## Formation energy, lattice parameter b and lattice parameter c across crystals of space group Pnma that contain silicon

Here we have 19 crystals of space group Pnma that contain silicon. For each one, the formation energy, lattice parameter b and lattice parameter c were calculated with PET-OMat-S in UPET 0.3.1.

| crystal | formation energy (eV/atom) | b (Å) | c (Å) |
|---|---|---|---|
| CaMgSi | -0.4326 | 4.4396 | 8.3139 |
| LaSi | -0.7465 | 4.0293 | 6.0492 |
| Ru2Si | -0.3828 | 4.0139 | 7.5107 |
| ScCoSi | -0.8407 | 3.9823 | 6.8158 |
| HfPdSi | -0.9363 | 3.9090 | 7.6237 |
| TiPtSi | -0.9980 | 3.8434 | 7.3811 |
| MnIrSi | -0.5476 | 3.8377 | 7.2225 |
| NbIrSi | -0.8545 | 3.8361 | 7.3483 |
| HfSi | -0.8115 | 3.7935 | 5.2463 |
| Ni2Si | -0.5494 | 3.7147 | 7.0986 |
| TiNiSi | -0.8225 | 3.6916 | 6.9911 |
| CoNiSi | -0.4899 | 3.6843 | 7.0417 |
| Pt2Si | -0.6258 | 3.6767 | 7.6502 |
| PtSi | -0.6662 | 3.6433 | 5.9471 |
| HfMnSi | -0.7133 | 3.6368 | 7.6364 |
| MnCoSi | -0.4736 | 3.6260 | 6.8269 |
| HfMoSi | -0.6965 | 3.5056 | 8.1988 |
| PdSi | -0.5254 | 3.4629 | 6.1657 |
| IrSi | -0.6925 | 3.3732 | 6.2143 |

Does the lattice parameter b follow the formation energy? In this table, not in any clear way. Ru2Si has the highest formation energy here, -0.3828 eV/atom. TiPtSi has the lowest, -0.9980 eV/atom.